# Crystals that contain fluorine: band gap on the k-point mesh and formation energy from calculation

For 13 crystals that contain fluorine, the band gap on the k-point mesh and formation energy were computed with PBE+U in VASP, and the results appear in the table. Gaps under 0.1 eV are given as zero.

| crystal | structure | gap on the k-point mesh (eV) | formation energy (eV/atom) |
|---|---|---|---|
| CrAu2F6 | P4_2/mnm | 0.00 | −1.76 |
| FeCuF4 | Pbcn | 0.27 | −2.18 |
| V2NiAg2F14 | C2/m | 0.16 | −2.37 |
| NiSnF4 | C2/c | 3.52 | −2.40 |
| Li2FePdF7 | Imma | 0.65 | −2.43 |
| LiMnCuF4 | Imma | 1.26 | −2.48 |
| V7NiO12F4 | Cm | 0.85 | −2.53 |
| NaMnF5 | C2/c | 1.02 | −2.69 |
| VMnAgF6 | C2 | 2.11 | −2.70 |
| Cs2CoF4 | I4/mmm | 3.37 | −2.72 |
| MnCrF5 | C2/c | 2.40 | −3.01 |
| Sr2Fe2F9 | P2_1 | 1.62 | −3.36 |
| Sr2Ca2Co3F14 | P-62m | 2.83 | −3.38 |

The highest formation energy belonged to CrAu2F6 (−1.76 eV/atom), the lowest to Sr2Ca2Co3F14 (−3.38 eV/atom). Where the band gap on the k-point mesh was larger, the formation energy was usually lower. The tendency did not hold for NiSnF4 and Sr2Fe2F9. Although NiSnF4 had the larger band gap on the k-point mesh, 3.52 eV against 1.62 eV, its formation energy was higher (−2.40 eV/atom against −3.36 eV/atom).

Whether every one of these crystals could be made was not something the calculations could answer. Some were known only on paper.